### Oxygen-doped crystals: distance to the site's neighbours and change in volume per atom

For 10 oxygen-doped crystals I computed the distance to the site's neighbours and change in volume per atom with PBEsol in VASP 6.6.1, and the results are collected in the table below.

| crystal | crystal structure | defect | mean distance to neighbours (Å) | change in volume (%) |
|---|---|---|---|---|
| Cs2BrCl | P4/mmm | O-doped, cell of 32 atoms | 3.4630 | 0.7 |
| Zr4C3N | R-3m | O-doped, cell of 32 atoms | 2.3748 | 0.1 |
| AlGa3In2N6 | P3m1 | O-doped, cell of 48 atoms | 2.1054 | 0.7 |
| Ga3InN4 | P3m1 | O-doped, cell of 32 atoms | 2.0989 | 0.3 |
| CaGaN | P4/nmm | O-doped, cell of 24 atoms | 1.9130 | -0.7 |
| Zr2HfCN2 | P3m1 | O-doped, cell of 24 atoms | 2.3502 | 0.1 |
| TaNb3N4 | Cm | O-doped, cell of 24 atoms | 2.2350 | 0.1 |
| Ca2AuN | Cmcm | O-doped, cell of 32 atoms | 2.4301 | -0.7 |
| ZrMoN2 | P-6m2 | O-doped, cell of 36 atoms | 2.3983 | 0.9 |
| YSc2N3 | I4/mmm | O-doped, cell of 30 atoms | 2.3405 | -0.4 |

The distance to the site's neighbours is largest for O-doped Cs2BrCl, at 3.4630 Å, and smallest for O-doped CaGaN, at 1.9130 Å. Comparing the change in volume per atom with the distance to the site's neighbours row by row, no consistent pattern shows up. The mean distance to the site's neighbours is 2.0391 Å over the 3 crystals that contain gallium and 2.5131 Å over the others.